This entry covers 15 crystals that contain tin. Their density, volume per atom and formation energy were calculated with PBE, using VASP. The mean atomic mass needs no calculation. The formula fixes it.

| crystal | structure | density (g/cm³) | volume per atom (Å³) | formation energy (eV/atom) | mean atomic mass (u) |
|---|---|---|---|---|---|
| SiSn | wurtzite | 4.368 | 27.901 | 0.161 | 73.4 |
| Si4Sn | R-3m | 3.303 | 23.229 | 0.125 | 46.2 |
| SiGeSn2 | Imm2 | 4.867 | 28.839 | 0.109 | 84.5 |
| GeSnCO | P3m1 | 5.689 | 16.006 | 0.097 | 54.8 |
| Si3Ge3Sn2 | P2_1 | 4.446 | 25.188 | 0.089 | 67.4 |
| Si4Ge3Sn | R3m | 3.987 | 23.370 | 0.079 | 56.1 |
| ScSn3N4 | Pm-3m | 6.839 | 13.874 | 0.060 | 57.1 |
| GaAg2Sn | P-6m2 | 8.201 | 20.459 | 0.060 | 101.0 |
| Si4SnC5 | R3m | 4.165 | 11.607 | 0.053 | 29.1 |
| Ni3CuSn2 | P-6m2 | 9.120 | 14.477 | -0.066 | 79.5 |
| AlCu6Sn | Pmm2 | 8.044 | 13.597 | -0.079 | 65.9 |
| SiGeSn2N4 | Pma2 | 6.000 | 13.637 | -0.159 | 49.3 |
| CsInSn2O6 | P4/mmm | 6.851 | 14.085 | -1.274 | 58.1 |
| AlCuSn2O6 | R3 | 6.207 | 11.341 | -1.633 | 42.4 |
| Sc2SnPbO6 | P4/mmm | 6.184 | 13.743 | -1.917 | 51.2 |

The volume per atom and the formation energy tend to rise together. Some crystals do not follow this. CsInSn2O6 and Si4SnC5 do not fit the tendency. The volume per atom is 14.085 Å³ for CsInSn2O6 and 11.607 Å³ for Si4SnC5. The formation energy is -1.274 eV/atom for CsInSn2O6 and 0.053 eV/atom for Si4SnC5, so the formation energy of CsInSn2O6 is lower. Likewise, Si3Ge3Sn2 has a larger volume per atom than Si4Sn, at 25.188 Å³ compared with 23.229 Å³. Its formation energy of 0.089 eV/atom is nevertheless lower than the 0.125 eV/atom of Si4Sn. Split the table into the 7 crystals that contain silicon and the rest. The mean volume per atom is 21.967 Å³ for the first group and 14.698 Å³ for the second.